# A table of minimum direct gaps for crystals that contain sulfur

For 8 crystals that contain sulfur, the minimum direct gaps were calculated with HSE06@PBE. The calculations were done in GPAW. The table shows the results. The crystal structures had been relaxed with PBEsol before these calculations. Unlike the other values, the mean atomic mass is not a result of the calculations. It is taken from the formula.

| crystal | minimum direct gap (eV) | mean atomic mass (u) |
|---|---|---|
| Zn3Hg3SeS5 (P3m1) | 1.35 | 86.4 |
| MgS2 (Pa-3) | 3.73 | 29.5 |
| Na3BS3 (C2/c) | 3.79 | 25.1 |
| KInS2 (R-3m) | 3.13 | 54.5 |
| CdPb2SeS2 (P-3m1) | 1.16 | 111.7 |
| NaYSO (P3m1) | 4.89 | 40.0 |
| KS (P-62m) | 2.98 | 35.6 |
| In2Sb2Te3S3 (Cm) | 1.09 | 95.2 |

The table spans values of the minimum direct gap from 1.09 eV to 4.89 eV. The top value is found for NaYSO. The bottom value is found for In2Sb2Te3S3. Most crystals with a higher mean atomic mass show a smaller minimum direct gap. This does not have to hold for every pair. The trend does not hold for NaYSO and MgS2. NaYSO has a mean atomic mass of 40.0 u, while MgS2 has 29.5 u. However, NaYSO has a minimum direct gap of 4.89 eV, which is larger than the 3.73 eV of MgS2.